**Calculated band gap and lattice parameter a of crystals of space group Cmmm that contain bismuth**

Using VASP with r2SCAN, we obtained the band gap and lattice parameter a of 8 crystals of space group Cmmm that contain bismuth, listed below.

| crystal | band gap (eV) | a (Å) |
|---|---|---|
| BiSbO4 | 1.3 | 7.1382 |
| Ag9AuBi2 | 0.0 | 6.0232 |
| TaBiO4 | 2.1 | 7.1988 |
| AgBi3 | 0.0 | 6.6236 |
| InAu3BiSb | 0.0 | 5.7555 |
| BiSbSeO2 | 0.2 | 5.4041 |
| NbBiO4 | 1.7 | 7.1803 |
| La3TiBi2O9 | 0.0 | 6.4970 |

Crystals with a larger band gap tend to have a larger lattice parameter a as well. For BiSbSeO2 and AgBi3 the pattern is reversed: BiSbSeO2 leads in band gap (0.2 eV against 0.0 eV), yet its lattice parameter a is smaller (5.4041 Å against 6.6236 Å).